For 11 crystals that contain selenium we tabulate the mean nearest-neighbour distance and density. These are computed results, obtained with PBEsol using VASP 6.6.1. We include the mean atomic mass for comparison, but it is derived from the formula rather than from the calculations. A word of caution: calculations like these cannot establish that every crystal listed can be made, and some exist only on paper.

| crystal | mean nearest-neighbour distance (Å) | mean atomic mass (u) | density (g/cm³) |
|---|---|---|---|
| FeSeS (P2_12_12) | 2.24 | 56 | 6.37 |
| Zn5HgSe2S4 (P3m1) | 2.35 | 68 | 5.30 |
| ZrTiSe3S (Amm2) | 2.50 | 68 | 4.91 |
| Zn10TeSe8S (Cm) | 2.42 | 72 | 5.31 |
| MnGaSe2Br (P2/m) | 2.54 | 73 | 5.10 |
| ZnGeSe3 (R3c) | 2.50 | 75 | 5.85 |
| ScInSe3 (I-4m2) | 2.61 | 79 | 5.10 |
| Cd4Hg2TeSe5 (P3m1) | 2.66 | 114 | 6.45 |
| Sn3Te2Se (C2/m) | 3.04 | 115 | 6.48 |
| CdHgTeSe (P222_1) | 2.70 | 130 | 6.86 |
| Pt2Te3Se (Pm) | 2.62 | 142 | 10.19 |

The largest mean nearest-neighbour distance in the table belongs to Sn3Te2Se, at 3.04 Å, and the smallest to FeSeS, at 2.24 Å. There is a tendency, rather than a strict rule, for a higher mean atomic mass to accompany a larger mean nearest-neighbour distance. One case running against this is Pt2Te3Se, whose mean atomic mass (142 u) exceeds that of Sn3Te2Se (115 u) while its mean nearest-neighbour distance (2.62 Å) is smaller than that of Sn3Te2Se (3.04 Å).